Films with (110) faces: calculated electron affinity, band gap, surface energy and ionisation energy

The electron affinity, band gap, surface energy and ionisation energy of 17 films with (110) faces are listed below. They were computed with Quantum ESPRESSO, using PBE.

| crystal | crystal structure | film | electron affinity (eV) | band gap (eV) | surface energy (J/m²) | ionisation energy (eV) |
|---|---|---|---|---|---|---|
| BaSrCl2F2(110) | Imma | 6.5 Å | 1.51 | 5.0 | 0.4 | 6.51 |
| NaCl(110) | rock salt | 16.1 Å | 1.96 | 4.3 | 0.3 | 6.28 |
| CsTlICl(110) | P4mm | 3.5 Å | 2.06 | 2.9 | 0.1 | 4.95 |
| MgO(110) | zinc blende | 6.5 Å | 2.72 | 2.9 | 1.3 | 5.57 |
| SiS2(110) | I-42d | 8.0 Å | 4.40 | 2.4 | 0.6 | 6.76 |
| Ga2InP3(110) | Cmc2_1 | 3.9 Å | 3.52 | 2.1 | 0.5 | 5.65 |
| GaP(110) | zinc blende | 3.9 Å | 3.70 | 1.9 | 0.6 | 5.60 |
| AlCuTe2(110) | I-42d | 4.3 Å | 3.62 | 1.9 | 0.3 | 5.47 |
| GaN(110) | zinc blende | 4.8 Å | 4.34 | 1.2 | 1.8 | 5.56 |
| Al2InN3(110) | Cmc2_1 | 4.9 Å | 4.04 | 0.9 | 1.8 | 4.97 |
| GaCuSe2(110) | I-42d | 10.1 Å | 4.26 | 0.9 | 0.3 | 5.15 |
| LiZnP(110) | half-Heusler | 6.1 Å | 3.47 | 0.8 | 0.6 | 4.29 |
| InBi(110) | zinc blende | 4.8 Å | 3.68 | 0.7 | 0.2 | 4.42 |
| HgSe(110) | zinc blende | 6.6 Å | 4.70 | 0.6 | 0.2 | 5.34 |
| GaInN2(110) | I-42d | 5.1 Å | 4.55 | 0.6 | 1.5 | 5.18 |
| ZrGeTe4(110) | Cmc2_1 | 11.5 Å | 4.24 | 0.5 | 0.5 | 4.72 |
| GaSb(110) | zinc blende | 17.6 Å | 4.09 | 0.4 | 0.4 | 4.46 |

Of all crystals in the table, SiS2(110) has the highest ionisation energy, at 6.76 eV. The lowest ionisation energy belongs to LiZnP(110), at 4.29 eV. The table shows a link between the two properties. A larger band gap mostly comes with a higher ionisation energy. Compare CsTlICl(110) with GaN(110). The band gap is larger for CsTlICl(110) (2.9 eV) than for GaN(110) (1.2 eV). Still, the ionisation energy of CsTlICl(110) is lower, at 4.95 eV against 5.56 eV.